### Crystals that contain silver: Fermi velocity and density of states near the Fermi level

In this section we compare 9 crystals that contain silver. With PBE in Elk, we calculate their Fermi velocity and density of states near the Fermi level, which the table lists. For the geometry, we rely on a prior relaxation with PBEsol. Unlike the other columns, the mean atomic mass is not a calculated result but follows from the formula.

\begin{tabular}{lrrr}
\hline
crystal & mean Fermi velocity (×10⁵ m/s) & DOS within 0.2 eV of the Fermi level (states/eV per atom) & mean atomic mass (u) \\
\hline
MgCdAg2 (Heusler) & 13.78 & 0.26 & 88.11 \\
TiAgPtRu (F-43m) & 2.45 & 1.04 & 112.97 \\
AlAgPtRu (F-43m) & 3.39 & 0.91 & 107.75 \\
Ag3Sb (Cu3Au type) & 11.13 & 0.27 & 111.34 \\
TiAlAgPd (F-43m) & 2.41 & 0.55 & 72.28 \\
TiGaAgPd (F-43m) & 3.08 & 0.57 & 82.97 \\
CuAgSb2 (P-3m1) & 7.66 & 0.43 & 103.73 \\
InAgSn (half-Heusler) & 9.78 & 0.31 & 113.80 \\
AgBi (rock salt) & 11.63 & 0.49 & 158.43 \\
\hline
\end{tabular}

Most crystals follow one pattern here: the higher the density of states near the Fermi level, the lower the Fermi velocity. Compared with TiAlAgPd, AlAgPtRu goes against the trend. It has a higher density of states near the Fermi level, 0.91 states/eV per atom instead of 0.55 states/eV per atom, and still its Fermi velocity of 3.39 ×10⁵ m/s is higher than the 2.41 ×10⁵ m/s of TiAlAgPd.

Whether all of these crystals can be made is a question these calculations do not answer, and some of them exist only on paper.